**Band gap on the k-point mesh and maximum atomic spin moment across crystals of space group C2/c that contain oxygen**

The table lists the band gap on the k-point mesh and maximum atomic spin moment of 12 crystals of space group C2/c that contain oxygen, calculated with r2SCAN in VASP. Before these calculations, PBE+U relaxes the crystal structures. Zero stands for any gap under 0.1 eV.

| crystal | gap on the k-point mesh (eV) | max. spin moment of an atom (μB) |
|---|---|---|
| Ba2MnO3 | 2.44 | 4.3 |
| Cs3V2O2F7 | 1.76 | 1.1 |
| LiV2AgO6 | 1.89 | 0.0 |
| Ca3MnSi2O8 | 3.11 | 4.6 |
| K2Co3O4 | 0.97 | 2.5 |
| NiBiO2F2 | 0.12 | 1.9 |
| Cs2Co3O4 | 1.31 | 2.5 |
| SrCa3CrO6 | 0.44 | 2.0 |
| MnZnCrO4 | 0.82 | 3.7 |
| VFePt2O6 | 0.00 | 4.0 |
| Rb2Co3O4 | 1.10 | 2.5 |
| K2Ni3O4 | 1.21 | 1.6 |

The band gap on the k-point mesh and the maximum atomic spin moment show no clear relation in this table. K2Co3O4 0.97 eV, Rb2Co3O4 1.10 eV, Cs2Co3O4 1.31 eV: each step moves one element down its group, and each step raises the band gap on the k-point mesh. Averaged over the 3 crystals that contain manganese, the band gap on the k-point mesh is 2.12 eV. The remaining crystals average 0.98 eV. VFePt2O6 shows the smallest band gap on the k-point mesh, 0.00 eV, and Ca3MnSi2O8 the largest, 3.11 eV.